# Calculated bulk modulus, formation energy, elastic constant C11 and Young's modulus for crystals that contain gold

Calculations with PBEsol in GPAW gave the bulk modulus, formation energy, elastic constant C11 and Young's modulus of the 9 crystals that contain gold listed here.

| crystal | bulk modulus (GPa) | formation energy (eV/atom) | C11 (GPa) | Young's modulus (GPa) |
|---|---|---|---|---|
| MgAu3 (Cu3Au type) | 143.6 | -0.409 | 170.4 | 89 |
| LuAuSn (half-Heusler) | 97.0 | -0.849 | 148.4 | 122 |
| AlGaAu (P4mm) | 100.8 | -0.196 | 115.8 | 79 |
| AuSn (P4/mmm) | 92.9 | -0.070 | 96.2 | 17 |
| LaAu (CsCl type) | 75.7 | -0.749 | 94.7 | 51 |
| InAgAu (half-Heusler) | 89.2 | -0.068 | 90.5 | 3 |
| In3AuP2Te2 (P-4m2) | 58.4 | -0.179 | 87.6 | 56 |
| InAuSn2 (P4/mmm) | 60.4 | -0.071 | 70.9 | 30 |
| AlCd2AuTe4 (I-42m) | 48.9 | -0.309 | 63.0 | 45 |

As a tendency, the elastic constant C11 was higher for crystals with a higher bulk modulus. AlGaAu was an exception when compared with LuAuSn. Its bulk modulus was higher, 100.8 GPa against 97.0 GPa, and yet its elastic constant C11 was lower, 115.8 GPa against 148.4 GPa. MgAu3 had the highest elastic constant C11 in the table (170.4 GPa), and AlCd2AuTe4 had the lowest elastic constant C11 (63.0 GPa).